We calculated the defect formation energy and outward shift of the neighbours of 6 point defects in crystals that contain phosphorus with PBEsol+D3(BJ), using GPAW 26.7.0, and collected the results in the table below.

| crystal | crystal structure | defect | defect formation energy (eV) | mean outward shift of neighbours (Å) |
|---|---|---|---|---|
| Al3BAs2P2 | P3m1 | P vacancy (next to 4 Al), cell of 31 atoms | 3.7 | -0.24 |
| Ga2AsP | R3m | P vacancy, cell of 27 atoms | 3.4 | -0.30 |
| GaP | zinc blende | Ga-on-P antisite, cell of 32 atoms | 3.4 | 0.05 |
| Ga5InAs4P2 | Pm | As vacancy (site 1 of 4), cell of 23 atoms | 2.6 | -0.23 |
| Ga5BP6 | P3m1 | B-on-Ga antisite (site 2 of 5), cell of 36 atoms | 0.5 | -0.30 |
| Ga6As5P | P3m1 | P-on-As antisite (site 1 of 5), cell of 36 atoms | -0.2 | -0.06 |

No clear relation between the outward shift of the neighbours and the defect formation energy was found in this table.

The defects were treated as neutral, and their energies refer to atoms exchanged with the pure elements.